Table of density and basal-plane Drude plasma energy for crystals of space group P4/nmm

This table gives 7 crystals of space group P4/nmm with their density and basal-plane Drude plasma energy, calculated in VASP with PBE+D3(BJ).

| crystal | density (g/cm³) | basal-plane Drude plasma energy (eV) |
|---|---|---|
| InP | 5.7 | 3.31 |
| InAs | 6.7 | 3.43 |
| FeS | 4.7 | 3.74 |
| InBi | 9.1 | 4.34 |
| InSb | 7.1 | 4.36 |
| CoS | 5.0 | 4.89 |
| NiS | 4.8 | 5.74 |

Sorting by density gives no clear trend in basal-plane Drude plasma energy. Down the group, density rises at each step: InP 5.7 g/cm³, InAs 6.7 g/cm³, InSb 7.1 g/cm³, InBi 9.1 g/cm³.